## Calculated degree of spin polarisation near the Fermi level, density of states near the Fermi level and maximum atomic spin moment for crystals of space group Pmmm that contain platinum

The table lists degree of spin polarisation near the Fermi level, density of states near the Fermi level and maximum atomic spin moment for 17 crystals of space group Pmmm that contain platinum. All values are calculated with PBE in FLEUR MaX-R8.1. Structures were relaxed beforehand with PBEsol.

| crystal | degree of spin polarisation (%) | DOS within 0.2 eV of the Fermi level (states/eV per atom) | max. spin moment of an atom (μB) |
|---|---|---|---|
| Ni3Pd2Pt3 | 44.9 | 1.587 | 0.8 |
| CoNiPtRu | 7.0 | 1.546 | 1.4 |
| Co2Ni4PdPt | 76.5 | 1.415 | 1.8 |
| Co2Ni3Pt3 | 65.1 | 1.336 | 1.9 |
| CoNiCuPt | 64.5 | 1.263 | 1.9 |
| Co2PdPt | 67.7 | 1.118 | 1.9 |
| MnCoNiPt | 32.9 | 1.089 | 2.9 |
| Co2NiPt | 70.0 | 1.071 | 1.8 |
| FeCo2Pt | 53.7 | 0.973 | 2.7 |
| Mn2Ni4PdPt | 10.1 | 0.963 | 3.3 |
| Mn2Ni3Pt3 | 16.4 | 0.926 | 3.4 |
| Mn2FePt3 | 15.8 | 0.888 | 3.5 |
| Fe2Ni2Pt3Ir | 19.1 | 0.834 | 3.1 |
| MnFe2Ni2Pt3 | 35.8 | 0.815 | 3.3 |
| MnFePd5Pt | 10.0 | 0.721 | 3.8 |
| Fe3Ni3Pt2 | 42.2 | 0.682 | 2.9 |
| Fe2NiPt | 41.0 | 0.604 | 2.7 |

MnFePd5Pt tops the table in maximum atomic spin moment with 3.8 μB, and Ni3Pd2Pt3 comes last with 0.8 μB. On the whole, the higher the density of states near the Fermi level, the smaller the maximum atomic spin moment. Against the trend, Mn2Ni3Pt3 has a higher density of states near the Fermi level than Fe2NiPt, 0.926 states/eV per atom against 0.604 states/eV per atom, while its maximum atomic spin moment of 3.4 μB is larger than the 2.7 μB of Fe2NiPt. The tendency also fails for Mn2FePt3 and Fe3Ni3Pt2: with a higher density of states near the Fermi level than Fe3Ni3Pt2 (0.888 states/eV per atom against 0.682 states/eV per atom), Mn2FePt3 still has a larger maximum atomic spin moment (3.5 μB against 2.9 μB). Mean maximum atomic spin moment: 3.4 μB for the 6 crystals that contain manganese, 2.1 μB for the rest.